Transverse speed of sound, elastic constant C11 and elastic constant C44 in a set of crystals that contain zirconium

Below are the transverse speed of sound, elastic constant C11 and elastic constant C44 of 7 crystals that contain zirconium. They were calculated with PET-OMat-S. The program was UPET. A calculated result does not prove that a crystal can be made. Some of these crystals exist only on paper.

```
crystal	structure	transverse speed of sound (km/s)	C11 (GPa)	C44 (GPa)
ZrMoN2	P312	4.08	378.7	164.64
ZrHfCN	P3m1	3.81	442.8	116.99
Zr2CrCN2	P-3m1	4.78	461.4	159.27
ZrCd2	cubic Laves	2.23	143.0	38.95
Zr3TaC4	R-3m	4.56	462.1	186.78
ZrVN2	R-3m	4.31	359.2	160.42
Zr2HfW3N6	P-6	3.54	446.6	155.24
```

The highest transverse speed of sound belongs to Zr2CrCN2. The lowest transverse speed of sound belongs to ZrCd2. In most cases, the crystal with the higher transverse speed of sound also has the higher elastic constant C44. Zr2CrCN2 and ZrMoN2 form an exception. Zr2CrCN2 has the higher transverse speed of sound of the two, with 4.78 km/s against 4.08 km/s. Its elastic constant C44, however, is lower, with 159.27 GPa against 164.64 GPa. The mean transverse speed of sound is 4.38 km/s for the 3 crystals that contain carbon. It is 3.54 km/s for all other crystals.